**Comparing minimum optical phonon frequency and volume per atom among crystals that contain antimony**

For 6 crystals that contain antimony, we collect here the minimum optical phonon frequency and volume per atom as calculated with r2SCAN using VASP.

```
crystal       structure  min. optical phonon at Γ (cm⁻¹)  volume per atom (Å³)
Ga2SbAs          Pmn2_1                             49.9                25.666
MgAuSb     half-Heusler                            119.5                22.597
BaCdSbF          P4/nmm                             49.5                26.065
SrHfSb2S2          P4mm                           -107.3                24.338
BiSbO4             Cmmm                             72.6                14.270
GaBSb2            P-4m2                             78.5                23.200
```

In this set the volume per atom and the minimum optical phonon frequency pull in opposite directions: where the volume per atom is larger, the minimum optical phonon frequency is mostly lower. Still, there are departures from the trend, such as Ga2SbAs and SrHfSb2S2. Here Ga2SbAs has the larger volume per atom, at 25.666 Å³ against 24.338 Å³, while its minimum optical phonon frequency is higher, at 49.9 cm⁻¹ against -107.3 cm⁻¹.

Negative values in the phonon frequencies should be read as imaginary frequencies. Where they appear, the structure is not stable in this form.